The table below lists the effective electron mass, effective hole mass, band gap and density of 6 crystals of three elements, all calculated with r2SCAN in VASP.

| crystal | electron mass (mₑ) | hole mass (mₑ) | band gap (eV) | density (g/cm³) |
|---|---|---|---|---|
| Na3SbS4 (I-43m) | 0.86 | 1.00 | 2.4 | 2.9 |
| SrAg2Te2 (P-3m1) | 0.14 | 0.26 | 1.4 | 6.3 |
| Ag3SCl (R3) | 0.25 | 2.12 | 1.0 | 6.0 |
| SrMoS4 (I4_1/a) | 0.91 | 1.33 | 1.0 | 3.3 |
| CaCrO4 (I4_1/amd) | 1.41 | 4.65 | 2.4 | 3.1 |
| ZnCdTe2 (Cm) | 0.10 | 0.26 | 1.4 | 5.7 |

- SrAg2Te2 stands out with the highest density, 6.3 g/cm³, whereas the lowest value, 2.9 g/cm³, is found for Na3SbS4.
- There is a general tendency for the effective electron mass to be smaller where the density is higher.
- A counterexample is SrAg2Te2, whose density (6.3 g/cm³) is higher than that of ZnCdTe2 (5.7 g/cm³) but whose effective electron mass (0.14 mₑ) is larger than the value for ZnCdTe2 (0.10 mₑ).